**Calculated Fermi velocity, density of states near the Fermi level and mean nearest-neighbour distance of crystals that contain tantalum**

For 8 crystals that contain tantalum, the Fermi velocity, density of states near the Fermi level and mean nearest-neighbour distance were calculated with PBE+SOC using the unnamed plane-wave code, and the values are given below. The mean atomic mass in the table is not a result of the calculations but follows from the formula.

```
crystal  structure  mean atomic mass (u)  mean Fermi velocity (×10⁵ m/s)  DOS within 0.2 eV of the Fermi level (states/eV per atom)  mean nearest-neighbour distance (Å)
TaN       wurtzite                    97                            3.14                                                       0.21                                 1.98
TaC      rock salt                    96                            9.39                                                       0.32                                 2.24
TaGe         I-4m2                   127                            5.53                                                       0.61                                 2.60
TaSi2       I4/mmm                    79                            7.38                                                       0.28                                 2.69
TaRe          Cmmm                   184                            6.22                                                       0.50                                 2.75
TaMo          Cmmm                   138                            6.41                                                       0.72                                 2.76
TaW           Cmmm                   182                            5.93                                                       0.78                                 2.79
TaNb          Cmmm                   137                            5.07                                                       1.45                                 2.87
```

No clear relation between the mean atomic mass and the Fermi velocity is seen in this table. The mean atomic mass is nearly the same for TaN (97 u) and TaC (96 u), but the Fermi velocity differs clearly: 3.14 ×10⁵ m/s against 9.39 ×10⁵ m/s.